**Crystals of space group Fd-3m that contain oxygen: bulk modulus, mean nearest-neighbour distance and band gap**

The table below contains 8 crystals of space group Fd-3m that contain oxygen. For each of them it gives the bulk modulus, mean nearest-neighbour distance and band gap, which were calculated with PBE using the unnamed code.

```
crystal  bulk modulus (GPa)  mean nearest-neighbour distance (Å)  band gap (eV)
TiO2                     91                                1.817          3.272
TaAgO3                  127                                2.127          0.960
VAgO3                   142                                2.011          0.594
MnO2                    105                                1.919          0.589
AgPO3                   198                                1.876          0.280
RbTe2O6                 100                                2.136          0.000
KTe2O6                   99                                2.133          0.000
In3O4                   121                                2.227          0.000
```

Of all crystals in the table, In3O4 has the largest mean nearest-neighbour distance (2.227 Å) and TiO2 the smallest (1.817 Å). The band gap and the mean nearest-neighbour distance tend to run in opposite directions here: a larger band gap usually comes with a smaller mean nearest-neighbour distance. Compare TaAgO3 with AgPO3. Although TaAgO3 has the larger band gap (0.960 eV, against 0.280 eV for AgPO3), its mean nearest-neighbour distance of 2.127 Å is larger than the 1.876 Å of AgPO3.